# Crystals of four elements: mean nearest-neighbour distance and density

We report the mean nearest-neighbour distance and density of 16 crystals of four elements. The values were obtained from PBE+D3(BJ) calculations in CP2K 2026.2. Unlike the other columns, the mean atomic mass was not calculated but taken from the formula. Not all crystals considered here are necessarily possible to make. Some exist only on paper, and calculations of this kind do not decide the question.

| crystal | structure | mean nearest-neighbour distance (Å) | mean atomic mass (u) | density (g/cm³) |
|---|---|---|---|---|
| RbTlSn2I6 | P4/mmm | 3.331 | 128.9 | 4.5 |
| ZnPbAsI | Pmm2 | 2.604 | 118.6 | 5.8 |
| Cs2TlBiBr6 | Fm-3m | 3.167 | 115.9 | 4.5 |
| Bi4S4I3Cl | Pm | 2.814 | 115.0 | 6.6 |
| GaBiTeSe2 | R3m | 2.811 | 112.8 | 7.0 |
| GaAuTeS | R3m | 2.414 | 106.6 | 6.9 |
| Sb2SeSI2 | Pmn2_1 | 2.785 | 101.4 | 5.6 |
| Bi2Sb2Se3S3 | R3m | 2.802 | 99.5 | 6.4 |
| GaInTeSe2 | R3m | 2.735 | 94.0 | 6.3 |
| CuAgAs2Se2 | Pmn2_1 | 2.429 | 79.9 | 5.7 |
| AlAuBr2Cl2 | Cm | 2.368 | 75.8 | 4.9 |
| GaInAsN | R3m | 2.147 | 68.4 | 5.9 |
| AlGaIn2S6 | R3 | 2.432 | 51.9 | 4.3 |
| Si3GeSnC3 | P3m1 | 1.956 | 39.0 | 4.6 |
| Li2HIO | Pnma | 1.689 | 31.6 | 2.9 |
| GaB5PN5 | Cm | 1.525 | 18.7 | 2.6 |

The largest mean nearest-neighbour distance in the table belongs to RbTlSn2I6, at 3.331 Å, and the smallest mean nearest-neighbour distance to GaB5PN5, at 1.525 Å. Crystals with a higher mean atomic mass tend to have a larger mean nearest-neighbour distance as well. The tendency does not hold for ZnPbAsI and GaBiTeSe2. Although ZnPbAsI has a higher mean atomic mass, 118.6 u compared with 112.8 u, its mean nearest-neighbour distance of 2.604 Å is smaller than the 2.811 Å of GaBiTeSe2. GaAuTeS and GaInTeSe2 likewise run against the tendency. With 106.6 u, GaAuTeS has a higher mean atomic mass than GaInTeSe2, which has 94.0 u. Nevertheless, the mean nearest-neighbour distance of GaAuTeS is smaller: 2.414 Å versus 2.735 Å.